For this entry we calculated the density of states near the Fermi level and lattice parameter a of 7 crystals of space group R-3m that contain carbon, using vdW-DF-C09 as implemented in SIESTA.

```
crystal   DOS within 0.2 eV of the Fermi level (states/eV per atom)   a (Å)
Hf5Al2C3                                                       0.24  3.2649
Zr4WC5                                                         0.24  3.2575
Hf5C2N3                                                        0.22  3.2238
CrPC                                                           0.68  2.6333
SiC                                                            0.31  2.8676
Zr5C2N3                                                        0.25  3.2637
Ti5C2N3                                                        0.32  3.0073
```

The largest lattice parameter a belongs to Hf5Al2C3, with 3.2649 Å, and the smallest lattice parameter a to CrPC, with 2.6333 Å. The density of states near the Fermi level and the lattice parameter a mostly move in opposite directions here, with a few crystals out of step. For Zr5C2N3 and Hf5C2N3 the rule breaks down. The density of states near the Fermi level is 0.25 states/eV per atom for Zr5C2N3 and 0.22 states/eV per atom for Hf5C2N3, while the lattice parameter a is 3.2637 Å for Zr5C2N3 and 3.2238 Å for Hf5C2N3, so the lattice parameter a of Zr5C2N3 is larger. Do not expect a clean trend down the group here: in Ti5C2N3 3.0073 Å, Zr5C2N3 3.2637 Å, Hf5C2N3 3.2238 Å the lattice parameter a neither rises nor falls throughout.